### Calculated volume per atom and bulk modulus of crystals of space group P-3m1

The volume per atom and bulk modulus of 10 crystals of space group P-3m1 are shown below. They were computed with SevenNet at the SevenNet-0 level.

```
crystal	volume per atom (Å³)	bulk modulus (GPa)
Sc2InN3	11.9	175
ZrAlMo4N6	10.4	342
AlAu2PbO4	14.3	138
Zr2NbO6	11.1	213
LaYAl2O6	12.9	157
Nb8CN7	11.0	307
Zr3CN2	12.6	237
Al2Co	13.7	173
ZrMoN2	11.0	342
Hf2PC	15.3	165
```

Averaged over the 5 crystals that contain nitrogen, the bulk modulus is 281 GPa. Averaged over the others, it is 169 GPa. Crystals with a higher bulk modulus mostly have a smaller volume per atom. Zr3CN2 goes against this tendency when set beside Sc2InN3. Its bulk modulus is higher (237 GPa against 175 GPa). Its volume per atom is larger (12.6 Å³ against 11.9 Å³).